**Refractive index at 193 nm, extinction coefficient at 589 nm and refractive index at 589 nm of crystals of four elements**

The table holds calculated refractive index at 193 nm, extinction coefficient at 589 nm and refractive index at 589 nm. It covers 7 crystals of four elements. The calculations used r2SCAN (shifted to the B1WC gap) in VASP.

| crystal | structure | refractive index at 193 nm | extinction coefficient at 589 nm | refractive index at 589 nm |
|---|---|---|---|---|
| Mg4ZnHgO6 | P-3m1 | 2.0 | 0.000 | 2.065 |
| Mg4ZnCdO6 | P-3m1 | 2.0 | 0.000 | 1.843 |
| Mg5HgSe2S4 | P3m1 | 2.9 | 0.004 | 2.301 |
| AlGa4In3N8 | Pm | 2.5 | 0.113 | 2.574 |
| Ga2TeSeS | Cc | 2.4 | 0.000 | 2.685 |
| AlGa4In3As8 | Pm | 1.5 | 0.277 | 3.640 |
| AlGa4In3P8 | Pm | 2.0 | 0.040 | 3.221 |

Of all entries, AlGa4In3As8 has the highest refractive index at 589 nm: 3.640. At the other end is Mg4ZnCdO6, with 1.843. The refractive index at 589 nm and the extinction coefficient at 589 nm tend to rise together. A higher refractive index at 589 nm usually comes with a higher extinction coefficient at 589 nm. An exception: Ga2TeSeS has a higher refractive index at 589 nm than Mg5HgSe2S4 (2.685 against 2.301). Its extinction coefficient at 589 nm is lower all the same (0.000 against 0.004).